For 8 crystals that contain indium, the mean nearest-neighbour distance, minimum direct gap and effective electron mass were calculated with RPBE, using GPAW, and are listed in the table.

```
crystal             mean nearest-neighbour distance (Å)  minimum direct gap (eV)  electron mass (mₑ)
Al5InP6 (P3m1)                                   2.4101                      2.0                0.36
AlGaIn2O6 (P-6m2)                                2.0069                      1.8                0.22
ScInN2 (P3m1)                                    2.1435                      1.4                0.20
YInN2 (R-3m)                                     2.4138                      1.6                0.17
AlInP2 (P-4m2)                                   2.4611                      1.5                0.14
Al2InSbP2 (I-4m2)                                2.5145                      0.9                0.13
YInN2 (P3m1)                                     2.2235                      0.8                0.13
Al2InSbAs2 (I-4m2)                               2.5932                      0.5                0.05
```

Among these crystals, Al2InSbAs2 has the largest mean nearest-neighbour distance (2.5932 Å) and AlGaIn2O6 the smallest (2.0069 Å). As a rule, the mean nearest-neighbour distance is smaller where the effective electron mass is larger, though the trend is not strict. The trend does not hold for Al5InP6 and ScInN2. Although Al5InP6 has a larger effective electron mass (0.36 mₑ versus 0.20 mₑ), its mean nearest-neighbour distance is larger, at 2.4101 Å compared with 2.1435 Å. The same kind of exception appears for YInN2 (R-3m) and YInN2 (P3m1). Of the two, YInN2 (R-3m) has the larger effective electron mass, 0.17 mₑ against 0.13 mₑ, but its mean nearest-neighbour distance is larger: 2.4138 Å against 2.2235 Å for YInN2 (P3m1).